## Calculated maximum zone-centre phonon frequency without LO shift, mean nearest-neighbour distance and minimum optical phonon frequency of crystals of three elements

In this example, 9 crystals of three elements are compared. Their maximum zone-centre phonon frequency without LO shift, mean nearest-neighbour distance and minimum optical phonon frequency were calculated with rVV10, using VASP.

```json
[
  {"crystal": "CuSnO2 (P4mm)", "max. phonon at Γ, no LO shift (cm⁻¹)": 514.53, "mean nearest-neighbour distance (Å)": 2.06, "min. optical phonon at Γ (cm⁻¹)": 146},
  {"crystal": "GeSnN2 (R-3m)", "max. phonon at Γ, no LO shift (cm⁻¹)": 436.13, "mean nearest-neighbour distance (Å)": 2.34, "min. optical phonon at Γ (cm⁻¹)": -148},
  {"crystal": "PtMoS4 (P-6m2)", "max. phonon at Γ, no LO shift (cm⁻¹)": 416.03, "mean nearest-neighbour distance (Å)": 2.46, "min. optical phonon at Γ (cm⁻¹)": 22},
  {"crystal": "Al4Ni3Ru (P4/mmm)", "max. phonon at Γ, no LO shift (cm⁻¹)": 404.68, "mean nearest-neighbour distance (Å)": 2.53, "min. optical phonon at Γ (cm⁻¹)": 152},
  {"crystal": "Al4Ni3Rh (P4/mmm)", "max. phonon at Γ, no LO shift (cm⁻¹)": 380.73, "mean nearest-neighbour distance (Å)": 2.52, "min. optical phonon at Γ (cm⁻¹)": 124},
  {"crystal": "HfSeS (P3m1)", "max. phonon at Γ, no LO shift (cm⁻¹)": 290.97, "mean nearest-neighbour distance (Å)": 2.61, "min. optical phonon at Γ (cm⁻¹)": 98},
  {"crystal": "Ge4Se3S (Pm)", "max. phonon at Γ, no LO shift (cm⁻¹)": 271.75, "mean nearest-neighbour distance (Å)": 2.57, "min. optical phonon at Γ (cm⁻¹)": 33},
  {"crystal": "Sc4GeTe7 (P-3m1)", "max. phonon at Γ, no LO shift (cm⁻¹)": 236.86, "mean nearest-neighbour distance (Å)": 2.93, "min. optical phonon at Γ (cm⁻¹)": 18},
  {"crystal": "TlPbI3 (cubic perovskite)", "max. phonon at Γ, no LO shift (cm⁻¹)": 97.94, "mean nearest-neighbour distance (Å)": 3.40, "min. optical phonon at Γ (cm⁻¹)": -39}
]
```

For TlPbI3, the mean nearest-neighbour distance is largest in the table, at 3.40 Å. For CuSnO2, it is smallest, at 2.06 Å. When the crystals are compared in pairs, the one with the larger mean nearest-neighbour distance usually has the lower maximum zone-centre phonon frequency without LO shift. An exception to this tendency is formed by Al4Ni3Ru and Al4Ni3Rh. The mean nearest-neighbour distance of Al4Ni3Ru is larger (2.53 Å against 2.52 Å), yet its maximum zone-centre phonon frequency without LO shift (404.68 cm⁻¹) is higher than that of Al4Ni3Rh (380.73 cm⁻¹). When the phonon frequencies are read from this table, any negative value is to be understood as an imaginary frequency. A structure with an imaginary frequency is not stable in this form.